Listed: maximum atomic spin moments of 8 crystals of space group F-43m, computed with PBE in CP2K. Structures were relaxed beforehand with PBEsol, not with the method used here. The mean atomic mass column is fixed by composition and is not a result of the calculations.

\begin{tabular}{lrr}
\hline
crystal & mean atomic mass (u) & max. spin moment of an atom (μB) \\
\hline
MgTi4CdO8 & 33 & 0.804 \\
KLaTaFeO6 & 51 & 4.137 \\
MnFeCoGe & 61 & 2.982 \\
TiNbCo4 & 63 & 0.463 \\
YZrFe4 & 67 & 2.034 \\
GaMo4Se8 & 83 & 0.247 \\
Co4WMo & 86 & 0.747 \\
InMo4Se8 & 87 & 0.247 \\
\hline
\end{tabular}

The 3 crystals that contain iron have a mean maximum atomic spin moment of 3.051 μB, the others a mean of 0.502 μB. A larger maximum atomic spin moment mostly goes with a lower mean atomic mass here. The trend is not followed by MnFeCoGe and MgTi4CdO8. The maximum atomic spin moment of MnFeCoGe is larger (2.982 μB, against 0.804 μB for MgTi4CdO8), while the mean atomic mass of MnFeCoGe, at 61 u, is higher than the 33 u of MgTi4CdO8.